Computed values for crystals of space group Cmm2: formation energy and net spin moment per atom

Calculated with PBEsol in GPAW 26.7.0, the formation energy and net spin moment per atom of 13 crystals of space group Cmm2 are collected in the table below. A note on the mass column. No calculation is needed for it. It comes from the chemical formula alone.

| crystal | formation energy (eV/atom) | mean atomic mass (u) | net moment per atom (μB) |
|---|---|---|---|
| ZrTi2TaO8 | -3.10 | 41.3 | 0.081 |
| HfTi2VO8 | -2.96 | 37.8 | 0.083 |
| HfTi2WO8 | -2.86 | 48.8 | 0.137 |
| HfTi2MoO8 | -2.84 | 41.5 | 0.167 |
| Hf2NbVO8 | -2.99 | 52.4 | 0.167 |
| TiNbV2O8 | -2.65 | 30.9 | 0.250 |
| FeCo2Ni2W3 | 0.02 | 105.3 | 0.266 |
| Ta2NbVO8 | -2.65 | 52.8 | 0.267 |
| Li2VSeS | -0.81 | 35.2 | 0.490 |
| KNaMn2Fe2As4 | -0.26 | 58.3 | 0.564 |
| MnW | 0.15 | 119.4 | 0.590 |
| Co5Ir3 | 0.05 | 108.9 | 0.857 |
| Co13Rh3 | 0.03 | 67.2 | 1.389 |

There is a trend here. As the formation energy goes up, the net spin moment per atom tends to go up too. Expect some exceptions. Here is a case that breaks the rule. FeCo2Ni2W3 has a formation energy of 0.02 eV/atom, Li2VSeS one of -0.81 eV/atom. So the formation energy is higher for FeCo2Ni2W3. Its net spin moment per atom is 0.266 μB, though, and that is smaller than 0.490 μB for Li2VSeS. Start with the extremes. MnW has the highest formation energy in the table, at 0.15 eV/atom. ZrTi2TaO8 has the lowest, at -3.10 eV/atom. Now group the crystals. Take the 7 that contain oxygen. Their formation energy averages -2.86 eV/atom. For the rest, the average is -0.14 eV/atom.